Distance to the site's neighbours and change in volume per atom of point defects in crystals that contain gold

This table lists the distance to the site's neighbours and change in volume per atom of 9 point defects in crystals that contain gold. The values were calculated with MACE-MPA-0 in MACE.

```
crystal   crystal structure                      defect  mean distance to neighbours (Å)  change in volume (%)
TiAu2                I4/mmm                    11.1% Ta                           2.8563                  0.13
CuAu3            Cu3Au type  Zn-doped, cell of 32 atoms                           2.8842                  0.35
MgAu2                I4/mmm                      20% Zn                           2.8591                 −1.41
Au2Bi           cubic Laves                    6.25% Cd                           2.8551                  0.61
AuPt3            Cu3Au type  Fe-doped, cell of 32 atoms                           2.7713                 −0.88
Ag3Au            Cu3Au type  Pt-doped, cell of 32 atoms                           2.9137                 −0.58
ThAl2Au2             P4/nmm                      25% La                           3.4133                  0.93
Ta5AuS                F-43m   P-doped, cell of 28 atoms                           2.4857                  0.03
CuAu7                 Fm-3m                    14.3% Ni                           2.8582                 −5.45
```

Knowing the change in volume per atom of a crystal in this table does not help much to guess its distance to the site's neighbours. The table spans values of the distance to the site's neighbours from 2.4857 Å to 3.4133 Å. The top value is found for ThAl2Au2 with 25% La. The bottom value is found for P-doped Ta5AuS.